# Crystals that contain zinc: Poisson's ratio, volume per atom, bulk modulus and isotopically pure lattice thermal conductivity at 300 K

A table of 8 crystals that contain zinc is given below, with the Poisson's ratio, volume per atom, bulk modulus and isotopically pure lattice thermal conductivity at 300 K of each. These quantities were computed with PET-OMAD-S, and UPET was used for the calculations.

```
crystal            Poisson's ratio  volume per atom (Å³)  bulk modulus (GPa)  lattice thermal conductivity at 300 K, single isotopes (W/(m K))
Zn3HgTe4 (P-43m)            0.3177                29.562                47.6                                                               2.7
Mg3ZnSn2O8 (R-3m)           0.2807                11.352               154.2                                                              16.8
ZnHg3Te4 (P-43m)            0.3572                32.853                43.5                                                               0.7
HgZnTe2 (P-4m2)             0.3358                31.156                44.7                                                               1.6
Zn2AlCuS4 (I-42m)           0.3164                18.629                80.8                                                              14.5
ZnBe3Se4 (P-43m)            0.2478                18.203                72.0                                                              33.4
ZnAg2GeTe4 (I-4)            0.3428                29.791                46.7                                                               1.5
Mg2Zn2TeS3 (P3m1)           0.3365                23.018                55.8                                                               4.9
```

The lowest bulk modulus in this set, 43.5 GPa, belongs to ZnHg3Te4, and the highest bulk modulus, 154.2 GPa, belongs to Mg3ZnSn2O8. As a rule, crystals with a higher bulk modulus are seen to have a smaller volume per atom, although there are exceptions. The trend does not hold everywhere. Compared with ZnBe3Se4, Zn2AlCuS4 has a higher bulk modulus (80.8 GPa against 72.0 GPa), but its volume per atom is larger (18.629 Å³ against 18.203 Å³).